This table gives density and volume per atom for 11 crystals that contain indium. None of these values are measured. They come from WC calculations carried out in GPAW 26.7.0. Keep in mind that the mean atomic mass is taken from the formula and is not an outcome of the calculations.

| crystal | density (g/cm³) | volume per atom (Å³) | mean atomic mass (u) |
|---|---|---|---|
| Al3InN4 (Pmmm) | 5.49 | 9.5 | 31.47 |
| ZrInN2 (P4/nmm) | 7.95 | 12.2 | 58.51 |
| Y2AlInN4 (Pmm2) | 6.25 | 12.5 | 46.96 |
| InCuO2 (R-3m) | 6.39 | 13.7 | 52.59 |
| TiIn2 (I4/mmm) | 7.47 | 20.6 | 92.50 |
| In2O (Pn-3m) | 6.46 | 21.0 | 81.88 |
| GaInAsP (P3m1) | 4.99 | 24.2 | 72.61 |
| InAuSn2 (P-6m2) | 8.97 | 25.4 | 137.30 |
| InAgSe2 (P-4m2) | 5.80 | 27.3 | 95.16 |
| In4SbP3 (Amm2) | 5.09 | 27.5 | 84.25 |
| AlInSbAs (R3m) | 4.93 | 28.5 | 84.62 |

- Of all the crystals listed, AlInSbAs has the largest volume per atom, at 28.5 Å³. The smallest value belongs to Al3InN4, at 9.5 Å³.
- The mean atomic mass and the volume per atom tend to go together in this table: a higher mean atomic mass usually comes with a larger volume per atom.
- The trend does not hold for InAuSn2 and AlInSbAs. The mean atomic mass is 137.30 u for InAuSn2 and 84.62 u for AlInSbAs, while the volume per atom is 25.4 Å³ and 28.5 Å³ respectively, so the volume per atom of InAuSn2 is smaller.
- TiIn2 and GaInAsP do not follow the tendency either. Although the mean atomic mass of TiIn2 is higher (92.50 u versus 72.61 u), TiIn2 has a volume per atom that is smaller than that of GaInAsP, 20.6 Å³ versus 24.2 Å³.
- The mean volume per atom is 11.4 Å³ for the 3 crystals that contain nitrogen and 23.5 Å³ for all others.